Calculations with vdW-DF-C09 in SIESTA 5.4.2 supply the lattice parameter a, density and minimum direct gap of 8 crystals of space group R3m that contain sulfur, and these values make up the table below. The mean atomic mass in the table is not a result of the calculations. It follows directly from the chemical formula.

```
crystal     a (Å)  mean atomic mass (u)  density (g/cm³)  minimum direct gap (eV)
WSeS         3.23                  98.3              8.7                    1.817
Ge2Bi2Te4S   4.21                 122.9              6.8                    0.758
Ge2Sb2Te4S   4.16                 103.5              5.9                    0.524
Ge2As2Te4S   4.05                  93.1              5.8                    0.521
InSb3S6      3.91                  67.2              4.8                    0.310
LiSbSO       3.61                  44.2              4.6                    1.996
Zn5SeS4      3.85                  53.4              4.4                    1.676
MgCdS2       4.08                  50.2              3.5                    1.966
```

Among these crystals, WSeS has the highest density and MgCdS2 the lowest. In most cases, the crystals whose density is higher are also those whose mean atomic mass is higher.

The tendency does not hold in every case. Compare WSeS and Ge2Bi2Te4S: the former has the higher density (8.7 g/cm³ against 6.8 g/cm³), but its mean atomic mass is lower (98.3 u against 122.9 u). The atoms of Ge2Bi2Te4S occupy 30.01 Å³ each, compared with 18.67 Å³ for those of WSeS. This difference in volume is what makes Ge2Bi2Te4S less dense than WSeS, even though its atoms are heavier on average.